A comparison of formation energy, effective hole mass and band gap among crystals of space group P31m

The entries of the following table give the formation energy, effective hole mass and band gap of 17 crystals of space group P31m, as computed with r2SCAN in VASP. Of the quantities in the table, the mean atomic mass is the one that follows from the formula rather than from a calculation.

| crystal | mean atomic mass (u) | formation energy (eV/atom) | hole mass (mₑ) | band gap (eV) |
|---|---|---|---|---|
| Si6GeSn5 | 70 | 0.125 | 0.1 | 0.3 |
| Zn2CdHg3Se3S3 | 98 | -0.517 | 0.2 | 0.5 |
| In5BN6 | 56 | -0.154 | 0.2 | 0.4 |
| Cd5HgTe6 | 127 | -0.497 | 0.2 | 0.9 |
| ZnCd5Te6 | 116 | -0.558 | 0.2 | 1.3 |
| Al3Ga3SbAs3P2 | 58 | -0.499 | 0.3 | 1.5 |
| Al6As5N | 46 | -0.693 | 0.3 | 1.3 |
| Zn6Cd6Te2SeS9 | 70 | -0.783 | 0.3 | 1.2 |
| Zn6Cd6TeSe2S9 | 68 | -0.810 | 0.4 | 1.5 |
| Mg3Zn2CdSe3S3 | 54 | -1.221 | 0.4 | 2.4 |
| Zn6TeS5 | 57 | -0.883 | 0.4 | 2.3 |
| ZnBe5Cd3Hg3S12 | 60 | -0.705 | 0.5 | 1.2 |
| AlIn2Si3C3N3 | 35 | -0.471 | 0.5 | 2.7 |
| Si6GeC5 | 25 | -0.064 | 0.5 | 1.9 |
| Al3GaIn2N6 | 39 | -0.916 | 0.5 | 2.0 |
| Sc3Al3Ga5BN12 | 31 | -1.137 | 0.8 | 2.7 |
| LuY3Al2O9 | 43 | -3.579 | 1.6 | 4.7 |

At 4.7 eV, the band gap of LuY3Al2O9 is largest among these crystals, and at 0.3 eV, that of Si6GeSn5 is smallest. Sorting the crystals by band gap reveals a general tendency for the effective hole mass to be larger where the band gap is larger. A counterexample is provided by Al3Ga3SbAs3P2, whose band gap of 1.5 eV is larger than the 1.2 eV of ZnBe5Cd3Hg3S12, while its effective hole mass of 0.3 mₑ is smaller than that of ZnBe5Cd3Hg3S12, which is 0.5 mₑ. Taking the 6 crystals that contain aluminium as one group, their mean band gap comes to 2.5 eV, against 1.3 eV for all other crystals in the table.